Computed surface energy, work function and mean nearest-neighbour distance for a set of films that contain ruthenium

Below are 12 films that contain ruthenium with their surface energy, work function and mean nearest-neighbour distance. Every value comes from an r2SCAN calculation in VASP.

| crystal | crystal structure | film | surface energy (J/m²) | work function (eV) | mean nearest-neighbour distance (Å) |
|---|---|---|---|---|---|
| In3Ru(001) | P4_2/mnm | 3.6 Å | 1.3 | 4.19 | 2.6953 |
| BaRu2As2(101) | I4/mmm | 11.8 Å | 1.3 | 4.19 | 2.6027 |
| ZnRu2Ge(110) | P4/mmm | 4.2 Å | 1.9 | 4.72 | 2.5817 |
| Al3Ru2(001) | I4/mmm | 14.3 Å | 1.4 | 3.29 | 2.5206 |
| GaRu3(100) | I4/mmm | 3.7 Å | 2.3 | 4.75 | 2.4923 |
| PdRuGe2(010) | Pmn2_1 | 11.6 Å | 2.1 | 4.80 | 2.4862 |
| PdRuSiGe(100) | P2_1 | 14.4 Å | 1.4 | 4.41 | 2.4688 |
| RuAs4(010) | P2_1/c | 5.1 Å | 0.8 | 4.67 | 2.4151 |
| NiRuSi2(010) | Pmn2_1 | 5.5 Å | 2.9 | 4.83 | 2.3146 |
| IrRuO4(100) | P-42_1m | 8.9 Å | 2.1 | 5.97 | 1.9295 |
| RuB2(100) | Pmmn | 8.6 Å | 2.7 | 5.03 | 1.8855 |
| TiRuO4(100) | P-42_1m | 7.0 Å | 1.5 | 6.49 | 1.8647 |

Of all entries, NiRuSi2(010) shows the highest surface energy and RuAs4(010) the lowest surface energy. There is a tendency for the surface energy to be higher in crystals whose work function is larger. The tendency does not hold for TiRuO4(100) and GaRu3(100). The work function of TiRuO4(100) is larger (6.49 eV against 4.75 eV), but its surface energy is lower (1.5 J/m² against 2.3 J/m²).